This table covers 8 point defects in crystals that contain oxygen. Their maximum gap near the Fermi level and maximum atomic spin moment were obtained from calculations with LDA in VASP 6.6.1. The crystal structures were relaxed beforehand with PBEsol.

```
crystal,crystal structure,defect,max. gap near the Fermi level (eV),max. spin moment of an atom (μB)
WO3,P4/ncc,"Cd-doped, cell of 32 atoms",1.6,0.01
Ba2ZrTiO6,P4mm,"As-doped, cell of 40 atoms",0.8,0.32
Al3InO6,R3,16.7% N,2.6,0.49
ZrO2,I4_1/amd,"Zr vacancy, cell of 29 atoms",3.5,0.50
BaSrTi2O6,Cm,"Ti vacancy (site 2 of 2), cell of 29 atoms",1.7,0.56
TiSiO4,F-43m,"Si vacancy, cell of 23 atoms",3.6,0.68
Li2TaNbO6,R3,"Ta vacancy, cell of 39 atoms",2.3,0.81
Cr3AlCl4O4,–,"Cr vacancy (6-fold site), sheet, cell of 23 atoms",0.2,2.39
```

Among the crystals listed, the Cr vacancy in Cr3AlCl4O4 has the largest maximum atomic spin moment, at 2.39 μB, and Cd-doped WO3 the smallest maximum atomic spin moment, at 0.01 μB. Across the table, the maximum atomic spin moment and the maximum gap near the Fermi level vary without a recognizable connection.